Listed below are 8 films with (11-20) faces that contain nitrogen with their density of states near the Fermi level and surface energy. All values were computed with PBEsol using Quantum ESPRESSO.

```
crystal        crystal structure    film  DOS within 0.2 eV of the Fermi level (states/eV per atom)  surface energy (J/m²)
MoN(11-20)              P6_3/mmc   4.2 Å                                                      0.467                   2.69
NbVCN(11-20)                P3m1   5.8 Å                                                      0.780                   2.91
Nb2CN(11-20)                R-3m   4.7 Å                                                      0.566                   3.04
Al2PN(11-20)                R-3m   4.7 Å                                                      0.316                   1.21
Ta2CN(11-20)                P3m1   6.5 Å                                                      0.431                   1.80
TaNbN(11-20)                P3m1   4.7 Å                                                      0.759                   2.92
Ba3NaN(11-20)           P6_3/mmc  16.7 Å                                                      0.822                   0.28
WMoN2(11-20)               P-6m2   4.3 Å                                                      0.635                   2.35
```

Ba3NaN(11-20) shows the highest density of states near the Fermi level of the set, 0.822 states/eV per atom, and Al2PN(11-20) the lowest, 0.316 states/eV per atom. Within this set, the surface energy does not follow the density of states near the Fermi level in any recognizable way. Dividing the table by whether the crystals contain niobium gives 3 crystals with a mean density of states near the Fermi level of 0.702 states/eV per atom and a remainder with a mean of 0.534 states/eV per atom.